Elastic constant C11, volume per atom and shear modulus of crystals of space group R3 that contain silicon

Here we have 6 crystals of space group R3 that contain silicon, and for each one the elastic constant C11, volume per atom and shear modulus were calculated with GFN1-xTB, using tblite.

```
crystal     C11 (GPa)  volume per atom (Å³)  shear modulus (GPa)
Si6Ge7Sn          131                  23.6                37.15
Co6PdPtSi8        236                  12.4                53.66
Co3PdSi4          243                  12.3                54.81
Co6NiPtSi8        236                  12.1                55.15
Co3RhSi4          265                  12.2                65.33
Si5SnC6           367                  11.6               119.11
```

There is a tendency here: where the elastic constant C11 is higher, the shear modulus is usually higher too. An exception is Co3PdSi4: its elastic constant C11 is higher than that of Co6NiPtSi8 (243 GPa against 236 GPa), yet its shear modulus is lower (54.81 GPa against 55.15 GPa). If you run down the column, Si5SnC6 has the highest elastic constant C11 at 367 GPa, and Si6Ge7Sn has the lowest at 131 GPa.